For 8 germanium-doped crystals, the substitution energy, change in volume per atom and distance to the site's neighbours were calculated in MACE with MACE-MPA-0, and the table collects the results.

```
crystal   crystal structure                                                               defect  substitution energy (eV)  change in volume (%)  mean distance to neighbours (Å)
AcN                wurtzite                                           Ge-doped, cell of 48 atoms                      2.37                 2.070                            2.974
ZrAl3                I4/mmm                                           Ge-doped, cell of 32 atoms                      0.31                 0.047                            2.907
NaSnP                Cmc2_1  Ge-doped, +1% biaxial strain in the (10-10) plane, cell of 24 atoms                      0.74                 0.810                            2.865
AlIn4Sb5                 Cm                                           Ge-doped, cell of 30 atoms                      0.85                -0.750                            2.749
AlGa3Sb4              P-43m                                           Ge-doped, cell of 32 atoms                      0.81                 0.175                            2.720
Ga2Pt                I4/mmm  Ge-doped, −0.8% biaxial strain in the (001) plane, cell of 24 atoms                      0.30                -0.007                            2.581
Ga3AlAs4               Amm2                                           Ge-doped, cell of 32 atoms                      1.27                -0.133                            2.503
InCuF4                 C2/m                                           Ge-doped, cell of 30 atoms                      0.82                -0.926                            2.307
```

At the top of the range in substitution energy stood Ge-doped AcN with 2.37 eV, and at the bottom Ge-doped Ga2Pt with 0.30 eV. We saw no clear link between the distance to the site's neighbours and the substitution energy of these crystals.

Energies were computed for neutral defects, with the pure elements as the reference for exchanged atoms.